Shown below are 13 point defects in crystals that contain oxygen with their maximum atomic spin moment, distance to the site's neighbours, change in volume per atom and maximum gap near the Fermi level. All values were calculated with PBEsol using the unnamed plane-wave code.

```
crystal      crystal structure                      defect  max. spin moment of an atom (μB)  mean distance to neighbours (Å)  change in volume (%)  max. gap near the Fermi level (eV)
BiFeO3                     R3c  Cr-doped, cell of 30 atoms                               3.6                            1.963                 −0.60                                 0.5
Ga2O3                     R-3c                     4.17% N                               0.5                            2.025                  0.52                                 1.6
ScAl2InO6                   R3  Ti-doped, cell of 40 atoms                               0.5                            2.012                  1.68                                 3.4
Ba3SrMo4O16                 P1   N-doped, cell of 48 atoms                               0.5                            1.827                  0.23                                 2.7
CdSO4                   Pmn2_1   N-doped, cell of 24 atoms                               0.5                            1.595                  0.29                                 2.1
Zr2WMoO10                   Cm                       10% N                               0.4                            1.821                  1.41                                 0.4
ZrO2                    Pca2_1                    12.5% Ca                               0.4                            2.347                  3.10                                 3.6
SnO2                    rutile                    6.25% As                               0.3                            2.482                  6.71                                 0.4
Ta3VO10                     Pm                      2.5% F                               0.3                            2.091                  0.31                                 1.3
YAlO3                     Pnma  Ge-doped, cell of 40 atoms                               0.3                            2.037                  2.51                                 3.6
Si2N2O                  Cmc2_1  Au-doped, cell of 40 atoms                               0.2                            2.037                  1.29                                 3.3
LaAlO3                    R-3c                    12.5% Pb                               0.2                            2.203                  6.44                                 2.4
CdHClO                  P6_3mc   P-doped, cell of 32 atoms                               0.1                            1.416                  5.85                                 1.4
```

No consistent pattern links the maximum gap near the Fermi level to the distance to the site's neighbours in these data. A mean maximum gap near the Fermi level of 3.1 eV is found for the 3 crystals that contain aluminium, against 1.7 eV for all other entries.